# Computed minimum optical phonon frequency, maximum zone-centre phonon frequency without LO shift and mean nearest-neighbour distance of selected crystals of three elements

The minimum optical phonon frequency, maximum zone-centre phonon frequency without LO shift and mean nearest-neighbour distance of 10 crystals of three elements were computed with the unnamed plane-wave code, using r2SCAN+rVV10, and are shown in the following table.

```
crystal                     min. optical phonon at Γ (cm⁻¹)  max. phonon at Γ, no LO shift (cm⁻¹)  mean nearest-neighbour distance (Å)
Al4As3P (Amm2)                                           78                                407.96                               2.4129
GeSb2S4 (R3m)                                            41                                295.89                               2.6401
WMoTe4 (P-6m2)                                           23                                291.59                               2.7216
Ga2CCl2 (P-3m1)                                          69                                545.50                               2.3033
CsCaCl3 (cubic perovskite)                               55                                283.40                               2.9054
W2SeS3 (P-3m1)                                           16                                436.68                               2.4287
GeBi2Te4 (R3m)                                           32                                177.73                               3.0156
Ca4As2O (I4/mmm)                                        109                                440.30                               2.5584
VSbC2 (R3m)                                             103                                732.78                               1.9961
Sn3PbO8 (Cmmm)                                           92                                746.62                               2.0644
```

No crystal in the table exceeds the mean nearest-neighbour distance of GeBi2Te4, which is 3.0156 Å, and none falls below that of VSbC2, which is 1.9961 Å. There is a tendency for the maximum zone-centre phonon frequency without LO shift to be lower when the mean nearest-neighbour distance is larger. One exception is Ca4As2O. Its mean nearest-neighbour distance is larger than that of Al4As3P (2.5584 Å against 2.4129 Å), and still its maximum zone-centre phonon frequency without LO shift, at 440.30 cm⁻¹, is higher than that of Al4As3P, at 407.96 cm⁻¹.